We ran PBEsol in VASP on 16 crystals that contain beryllium. What came out is the minimum direct gap and formation energy you see in the table. Everything is calculated except the mean atomic mass. That one you read off the formula.

| crystal | structure | minimum direct gap (eV) | mean atomic mass (u) | formation energy (eV/atom) |
|---|---|---|---|---|
| ZnBeS2 | P3m1 | 3.2 | 35 | -0.905 |
| ZnBe2Cd3S6 | P1 | 1.9 | 51 | -0.766 |
| Zn3Be2TeS4 | R3m | 1.4 | 47 | -0.729 |
| Be4CdSe5 | I-4m2 | 2.2 | 54 | -0.710 |
| Be3HgSe2S2 | Pmm2 | 1.5 | 56 | -0.690 |
| Be4PbSe4S | Imm2 | 0.9 | 59 | -0.641 |
| Be2Cd5S7 | R3m | 1.3 | 57 | -0.640 |
| BeCd3Se2S2 | P3m1 | 0.8 | 71 | -0.596 |
| BaBeTe2 | R-3m | 0.9 | 100 | -0.595 |
| BeCd3TeSe3 | P3m1 | 0.8 | 89 | -0.496 |
| MgZnBeTe3 | P3m1 | 1.8 | 80 | -0.466 |
| Zn2Be2Te2SeS | P3m1 | 1.0 | 64 | -0.448 |
| Be3CdTe3Se | Pmm2 | 2.1 | 75 | -0.400 |
| Be2Cd4Te3Se3 | P3m1 | 0.3 | 91 | -0.388 |
| ZnBe2Cd3Te6 | P1 | 1.4 | 99 | -0.344 |
| ZnBe2H6 | C222 | 5.3 | 10 | 0.044 |

Now compare the mean atomic mass with the minimum direct gap. A higher mean atomic mass mostly comes with a smaller minimum direct gap. The trend isn't perfect. Compare ZnBe2Cd3Te6 with BeCd3Se2S2. Mean atomic mass: 99 u and 71 u. Minimum direct gap: 1.4 eV and 0.8 eV. So ZnBe2Cd3Te6 has the higher mean atomic mass, but its minimum direct gap is larger. Which crystal has the largest minimum direct gap? That's ZnBe2H6, at 5.3 eV. The smallest belongs to Be2Cd4Te3Se3, at 0.3 eV.